# Mean nearest-neighbour distance, band gap and surface energy across films that contain tin

Using CP2K 2026.2 and LDA, the mean nearest-neighbour distance, band gap and surface energy were calculated for 15 films that contain tin, as listed in the table below.

| crystal | crystal structure | film | mean nearest-neighbour distance (Å) | band gap (eV) | surface energy (J/m²) |
|---|---|---|---|---|---|
| GeSn2C(11-20) | R3m | 3.9 Å | 2.169 | 0.5 | 0.65 |
| Cu2Sn3(0001) | P6_3/mmc | 6.3 Å | 2.623 | 0.0 | 0.86 |
| SnSO(001) | P2_13 | 11.5 Å | 2.147 | 0.9 | 0.88 |
| SnC(11-20) | R-3m | 3.5 Å | 1.750 | 0.0 | 0.89 |
| SnPbTeS(11-20) | R3m | 4.3 Å | 2.699 | 1.1 | 0.30 |
| SnSe(110) | rock salt | 8.4 Å | 2.741 | 0.6 | 0.39 |
| TiSnS4(110) | Imma | 10.0 Å | 2.357 | 0.8 | 0.45 |
| SnPb4Se5(010) | R-3m | 8.6 Å | 2.790 | 0.7 | 0.43 |
| ZrNiSn(110) | half-Heusler | 10.7 Å | 2.529 | 0.0 | 2.25 |
| Sn2TeSe(100) | C2/m | 14.2 Å | 2.875 | 0.0 | 0.41 |
| CaSnO3(10-11) | R-3 | 9.1 Å | 2.036 | 2.3 | 1.55 |
| SnPbTeSe(11-20) | R3m | 4.4 Å | 2.784 | 1.0 | 0.32 |
| SnSiO4(010) | Cmmm | 12.9 Å | 1.831 | 1.7 | 1.49 |
| Si2Sn(110) | I4_1/amd | 3.5 Å | 2.396 | 0.0 | 1.05 |
| Sn2SeS(100) | Pmn2_1 | 8.2 Å | 2.592 | 0.9 | 0.52 |

- In general, where the surface energy is higher, the mean nearest-neighbour distance is smaller, with some exceptions.
- ZrNiSn(110) does not fit this tendency. Its surface energy is higher than that of SnSO(001) (2.25 J/m² against 0.88 J/m²), yet its mean nearest-neighbour distance is larger (2.529 Å against 2.147 Å).
- Likewise, Cu2Sn3(0001) does not follow the pattern relative to TiSnS4(110). Its surface energy is higher (0.86 J/m², compared with 0.45 J/m² for TiSnS4(110)), and yet its mean nearest-neighbour distance of 2.623 Å is larger than the value of 2.357 Å for TiSnS4(110).
- The 5 crystals that contain selenium have a mean surface energy of 0.41 J/m², the others one of 1.04 J/m².
- The surface energy ranges from 0.30 J/m² for SnPbTeS(11-20) up to 2.25 J/m² for ZrNiSn(110).